Calculated density and volume per atom of crystals of space group Pn-3m

The table below collects the calculated density and volume per atom of 6 crystals of space group Pn-3m, obtained with PET-MAD-S 1.6 in UPET. Only the mean atomic mass was not calculated, since it follows directly from the formula.

```
crystal  mean atomic mass (u)  density (g/cm³)  volume per atom (Å³)
Zn3Sb2                  87.93            5.880                 24.83
Li2O                     9.96            1.405                 11.77
Zn3P2                   51.62            4.771                 17.97
Hg2O                   139.06           10.268                 22.49
Zn3As2                  69.20            5.732                 20.05
Hg2S                   144.41            6.971                 34.40
```

Across the table, the volume per atom is largest for Hg2S (34.40 Å³) and smallest for Li2O (11.77 Å³). A larger volume per atom is, for the most part, accompanied by a higher mean atomic mass.

One exception is Zn3Sb2: its volume per atom is larger than that of Hg2O (24.83 Å³ against 22.49 Å³), yet its mean atomic mass, 87.93 u, is lower than that of Hg2O, 139.06 u. Going down the group in the series Zn3P2 17.97 Å³, Zn3As2 20.05 Å³, Zn3Sb2 24.83 Å³, the volume per atom increases throughout.